We calculate the density of states near the Fermi level and outward shift of the neighbours of 15 point defects in crystals that contain niobium with PBE in VASP, and the table below gives the results.

```
crystal    crystal structure                                                      defect  DOS within 0.4 eV of the Fermi level (states/eV per atom)  mean outward shift of neighbours (Å)
TiNbCo4                F-43m                         Co-on-Ti antisite, cell of 24 atoms                                                      1.509                                 -0.04
NbCo2            cubic Laves                                Nb vacancy, cell of 23 atoms                                                      1.502                                 -0.05
TaNbCo4                F-43m                                Ta vacancy, cell of 23 atoms                                                      1.466                                 -0.05
NbW2                  I4/mmm                                 W vacancy, cell of 26 atoms                                                      0.586                                 -0.06
TiTaNbAl9               Fmm2  Al vacancy (next to 8 Al, 2 Ta and 2 Ti), cell of 35 atoms                                                      0.393                                 -0.05
HfTi2NbN4               Pmm2                                Nb vacancy, cell of 31 atoms                                                      0.385                                  0.02
TaNbC                   P3m1                         Nb-on-Ta antisite, cell of 27 atoms                                                      0.379                                  0.01
ZrNbCN                P4/mmm                           N-on-C antisite, cell of 32 atoms                                                      0.379                                  0.03
TiNbN2                 P-6m2                                Ti vacancy, cell of 35 atoms                                                      0.370                                  0.09
YNbC2                   R-3m                                 Y vacancy, cell of 27 atoms                                                      0.341                                  0.07
Zr3NbC4                 R-3m                  Zr vacancy (site 1 of 2), cell of 31 atoms                                                      0.283                                  0.08
ZrNb3B8               P6/mmm                         Zr-on-Nb antisite, cell of 24 atoms                                                      0.283                                  0.02
Nb2WCN2                 P3m1          Nb vacancy (next to 3 C and 3 N), cell of 23 atoms                                                      0.228                                  0.07
TaNbN2                    Cm                  Nb vacancy (site 1 of 2), cell of 23 atoms                                                      0.224                                  0.13
Ba2ZrNbO6              Fm-3m                                Ba vacancy, cell of 29 atoms                                                      0.136                                  0.05
```

Crystals with a higher density of states near the Fermi level mostly have a smaller outward shift of the neighbours. The tendency does not hold for the Ti vacancy in TiNbN2 and the Ba vacancy in Ba2ZrNbO6. Although the Ti vacancy in TiNbN2 has the higher density of states near the Fermi level of the two, 0.370 states/eV per atom against 0.136 states/eV per atom, its outward shift of the neighbours of 0.09 Å is larger than the 0.05 Å of the Ba vacancy in Ba2ZrNbO6. The 3 crystals that contain cobalt have a mean density of states near the Fermi level of 1.492 states/eV per atom, the others one of 0.332 states/eV per atom.